**Computed effective electron mass, effective hole mass and lattice parameter a for crystals of space group Fm-3m that contain oxygen**

Each of the 6 crystals of space group Fm-3m that contain oxygen below is given with its effective electron mass, effective hole mass and lattice parameter a. These were calculated with PBE in SIESTA 5.4.2.

```
crystal    electron mass (mₑ)  hole mass (mₑ)  a (Å)
BaTi2SnO6                0.62             0.8   7.97
Ba2ZrTiO6                0.61             1.2   8.24
Sr2ZrTiO6                0.59             1.2   8.11
Sr2HfSnO6                0.34             1.2   8.28
Ca2ZrTiO6                0.58             1.2   8.01
Ba2ScTaO6                0.57             1.3   8.30
```

Ba2ScTaO6 has the largest lattice parameter a in the table, 8.30 Å. BaTi2SnO6 has the smallest lattice parameter a, 7.97 Å. The lattice parameter a and the effective hole mass tend to go together. A larger lattice parameter a usually comes with a larger effective hole mass. Some of these crystals exist only on paper. Calculations of this kind do not show which ones can be made.